This table gives calculated density and mean nearest-neighbour distance for 6 crystals that contain aluminium. The calculations used LDA and were run in VASP 6.6.1. No calculation was needed for the mean atomic mass. It is fixed by each formula.

```
crystal             mean atomic mass (u)  density (g/cm³)  mean nearest-neighbour distance (Å)
Al8Co3Ir5 (Amm2)                    84.6             11.3                                 2.50
TaAl2 (Cmmm)                        78.3              8.4                                 2.70
Al3Ga5Sb5N3 (P3m1)                  67.5              5.4                                 2.25
AlGaIn2As4 (P-4m2)                  78.3              5.3                                 2.49
Al4CuRh (I422)                      45.7              5.2                                 2.52
AlBPN (P-6m2)                       20.7              2.4                                 1.81
```

There is a clear tendency here. Where the mean atomic mass is higher, the density is usually higher too. AlGaIn2As4 and Al3Ga5Sb5N3 run the other way. The mean atomic mass of AlGaIn2As4, at 78.3 u, is higher than the 67.5 u of Al3Ga5Sb5N3, yet the density of AlGaIn2As4 is lower, at 5.3 g/cm³ against 5.4 g/cm³.